**Density of states near the Fermi level and net spin moment per atom of crystals that contain vanadium**

What follows are calculated density of states near the Fermi level and net spin moment per atom for 9 crystals that contain vanadium. I did the calculations in VASP 6.6.1 at the PBE level. I should mention that the geometries were relaxed beforehand with PBEsol.

```
crystal	structure	DOS within 0.2 eV of the Fermi level (states/eV per atom)	net moment per atom (μB)
V2MnFe	P4/mmm	0.90	0.145
VIn2CS	P-6m2	0.64	0.122
V6GaGe	Pm-3	1.55	0.205
NbVS4	P2/m	0.60	0.200
TiVCd3Cu3	P4mm	0.73	0.074
TiTa2VGe4	P2/m	0.69	0.097
VMnC2	Amm2	0.67	0.165
VO2	P4_2/mnm	0.48	0.334
La2VCuS6	Fm-3m	0.56	0.069
```

I get the largest net spin moment per atom for VO2 (0.334 μB) and the smallest net spin moment per atom for La2VCuS6 (0.069 μB). I looked for a trend between density of states near the Fermi level and net spin moment per atom, but the values look scattered.

Calculations of this kind do not tell us whether all of these crystals can actually be made, and some of them exist only on paper.